# Outward shift of the neighbours and density of states near the Fermi level for a set of point defects in crystals that contain germanium

The table lists the outward shift of the neighbours and density of states near the Fermi level of 10 point defects in crystals that contain germanium, calculated with PBEsol in Quantum ESPRESSO 7.5.

```
crystal	crystal structure	defect	mean outward shift of neighbours (Å)	DOS within 0.4 eV of the Fermi level (states/eV per atom)
Si3Ge3C2	P3m1	Ge vacancy (next to 1 C), cell of 31 atoms	0.158	0.1
W2Ge3	I4/mmm	Ge-on-W antisite, cell of 25 atoms	0.064	0.5
PdPtSiGe	Pmn2_1	Pt-on-Ge antisite, cell of 32 atoms	0.045	0.3
Pt2SiGe	P4mm	Ge-on-Pt antisite (next to 4 Ge and 2 Si), cell of 32 atoms	0.041	0.3
Ti5Ge3	P6_3/mcm	Ge-on-Ti antisite (8-fold site), cell of 32 atoms	0.032	0.7
W3Si4Ge2	Fmm2	Ge-on-Si antisite (next to 5 Si and 5 W), cell of 27 atoms	0.022	0.2
NbGe2	P6_222	Nb-on-Ge antisite, cell of 27 atoms	0.015	0.4
Li2AuGe	F-43m	Au vacancy, cell of 31 atoms	-0.117	0.3
LaCu2Ge2	I4/mmm	Ge vacancy, cell of 24 atoms	-0.197	0.4
Si4GeC3	Pmm2	Ge vacancy, cell of 31 atoms	-0.234	0.1
```

Across this table, outward shift of the neighbours and density of states near the Fermi level are not clearly related. The largest outward shift of the neighbours in the table belongs to the Ge vacancy in Si3Ge3C2, 0.158 Å, the smallest to the Ge vacancy in Si4GeC3, -0.234 Å.